For 8 crystals that contain oxygen, the band gap and density were calculated with PBE using CP2K and are given below. The mean atomic mass listed in the table is obtained from the formula alone.

| crystal | structure | band gap (eV) | density (g/cm³) | mean atomic mass (u) |
|---|---|---|---|---|
| AlBi3O6 | Cm | 1.16 | 8.24 | 74.99 |
| HfWO5 | Amm2 | 0.00 | 7.42 | 63.19 |
| Zr2TaNbO8 | P-4m2 | 0.00 | 7.25 | 48.69 |
| RuO2 | I4_1/amd | 0.00 | 5.95 | 44.36 |
| MgCd7O8 | Pm | 0.00 | 5.88 | 58.70 |
| BaSrZr2O6 | R3m | 3.16 | 5.56 | 50.34 |
| MnO | rock salt | 0.00 | 5.22 | 35.47 |
| Nb3O8 | Cmmm | 0.00 | 4.93 | 36.97 |

As a rule, crystals whose density is higher also have a higher mean atomic mass. The tendency is not followed by Zr2TaNbO8 and MgCd7O8. Although the density of Zr2TaNbO8 is higher (7.25 g/cm³ against 5.88 g/cm³), its mean atomic mass is lower than that of MgCd7O8 (48.69 u against 58.70 u). More room is taken up by each atom in MgCd7O8 than in Zr2TaNbO8 (16.58 Å³ against 11.15 Å³). This accounts for the lower density of MgCd7O8, even though its atoms are heavier. The density ranges from 4.93 g/cm³ for Nb3O8 to 8.24 g/cm³ for AlBi3O6.

Band gaps calculated with PBE are usually smaller than measured ones.